The following table summarizes the Debye temperature, mean nearest-neighbour distance and shear modulus of 13 crystals that contain sulfur, as calculated with UPET 0.3.1 at the PET-MAD-S 1.6 level.

```
crystal             elastic Debye temperature (K)  mean nearest-neighbour distance (Å)  shear modulus (GPa)
TiS2 (Fd-3m)                                396.7                               2.4266                   33
Zn4SeS3 (P-43m)                             331.5                               2.3560                   33
CuS (zinc blende)                           290.8                               2.2368                   23
AlGaTeS2 (P4_3)                             278.5                               2.3436                   23
Mg6Se5S (Cm)                                270.5                               2.5368                   18
Ga2CdS4 (Ama2)                              268.4                               2.3041                   21
Zn2HgS3 (P3m1)                              250.7                               2.3777                   24
Na3LiGa4S8 (P-4)                            247.4                               2.3816                   12
Zn3Hg3Se2S4 (P3m1)                          207.1                               2.4377                   20
In4TeS3 (C2/m)                              195.2                               2.5806                   16
Y4P2Se2S (P-42m)                            176.0                               2.7228                   10
Cs4SnS4 (P-43m)                             151.5                               2.9073                    9
Cd3Hg2Te4S (Cm)                             147.1                               2.7245                   13
```

Of all entries, Cs4SnS4 shows the largest mean nearest-neighbour distance (2.9073 Å) and CuS the smallest (2.2368 Å). In most cases, the Debye temperature is lower where the mean nearest-neighbour distance is larger. An exception is found for TiS2 and Ga2CdS4. The mean nearest-neighbour distance of TiS2 is larger (2.4266 Å against 2.3041 Å), yet its Debye temperature is higher (396.7 K against 268.4 K). For TiS2 and Zn3Hg3Se2S4, the mean nearest-neighbour distance is practically identical, at 2.4266 Å and 2.4377 Å, whereas the Debye temperature differs markedly, at 396.7 K and 207.1 K.